In the table, 17 crystals that contain tellurium are listed together with their density and mean nearest-neighbour distance, obtained from MACE-MPA-0 calculations performed in MACE 0.3.16. The column of mean atomic mass is given for reference and follows from the formula alone.

| crystal | structure | density (g/cm³) | mean nearest-neighbour distance (Å) | mean atomic mass (u) |
|---|---|---|---|---|
| MgCd2Te2Se | P3m1 | 4.8 | 2.78 | 97 |
| Pt2TeSe | P4/mmm | 12.0 | 2.74 | 149 |
| SnBiSbTe4 | I-4m2 | 6.5 | 3.09 | 137 |
| Cs2MnTe2 | Ibam | 4.3 | 3.20 | 115 |
| ZnTe | NiAs type | 6.6 | 2.89 | 96 |
| NaPTeSe | P3m1 | 3.4 | 2.58 | 65 |
| NaAlTeS | Pmm2 | 3.0 | 2.51 | 52 |
| Pt3Te2Se4 | C2/m | 8.9 | 2.57 | 128 |
| MgTe | wurtzite | 3.7 | 2.82 | 76 |
| Sn4Pb6Te6SeS3 | C2 | 7.0 | 3.06 | 133 |
| Pb4Te3Se | Pm-3m | 7.8 | 3.25 | 161 |
| Hg5TeS4 | I-4m2 | 7.2 | 2.64 | 126 |
| AgSbTe2 | R-3m | 7.0 | 3.05 | 121 |
| Cu4SiSnTe6 | Cm | 5.7 | 2.60 | 97 |
| Mg5Te4S | R3m | 3.4 | 2.71 | 66 |
| Ge2TeSe | P4/mmm | 5.9 | 2.92 | 88 |
| ScAuTeS | R3m | 5.6 | 2.54 | 100 |

Of the crystals listed, Pt2TeSe has the highest density, 12.0 g/cm³, and NaAlTeS has the lowest density, 3.0 g/cm³. The mean atomic masses roughly follow the densities, with the higher mean atomic masses found mostly among the crystals of higher density. A counterexample is ZnTe, whose density (6.6 g/cm³) is higher than that of Cs2MnTe2 (4.3 g/cm³) but whose mean atomic mass (96 u) is lower than the value for Cs2MnTe2 (115 u). Because the atoms of Cs2MnTe2 occupy more room (44.856 Å³ per atom against 24.176 Å³ for ZnTe), Cs2MnTe2 is the less dense crystal, its heavier atoms notwithstanding. Separating the 3 crystals that contain magnesium from the others gives mean densities of 4.0 g/cm³ and 6.5 g/cm³, respectively.